Comparing band gaps in crystals that contain boron

We calculated the band gaps of 15 crystals that contain boron with r2SCAN, using GPAW 26.7.0. The results are shown in the table below. These calculations did not relax the structures themselves. The structures had already been relaxed with PBEsol. The mean atomic mass in the table comes from the formula of each crystal, not from the calculations.

| crystal | structure | mean atomic mass (u) | band gap (eV) |
|---|---|---|---|
| CoNiB | Ima2 | 43 | 0.0 |
| Fe2B | I4/mcm | 41 | 0.0 |
| HfCoB | P-62m | 83 | 0.0 |
| HgSnB2C | Pmn2_1 | 71 | 0.0 |
| FeNiB | Ima2 | 42 | 0.0 |
| LaYB6C6 | R3m | 26 | 0.0 |
| ZrB2 | P6/mmm | 38 | 0.0 |
| B2PN | P3m1 | 17 | 0.4 |
| AlBP2 | P3m1 | 25 | 0.6 |
| ScAlBN3 | P3m1 | 21 | 0.7 |
| AlBPN | R3m | 21 | 1.1 |
| BAs | zinc blende | 43 | 1.4 |
| ScAlB2N4 | Pm | 19 | 2.4 |
| MgZrB2O6 | R-3 | 23 | 4.9 |
| NaBH4 | P4_2/nmc | 6 | 6.7 |

In this table, a higher mean atomic mass mostly comes with a smaller band gap. We should read this as a tendency, since not every pair of crystals follows it. BAs does not follow this pattern. Its mean atomic mass of 43 u is higher than the 26 u of LaYB6C6, yet its band gap, 1.4 eV, is larger than that of LaYB6C6 (0.0 eV).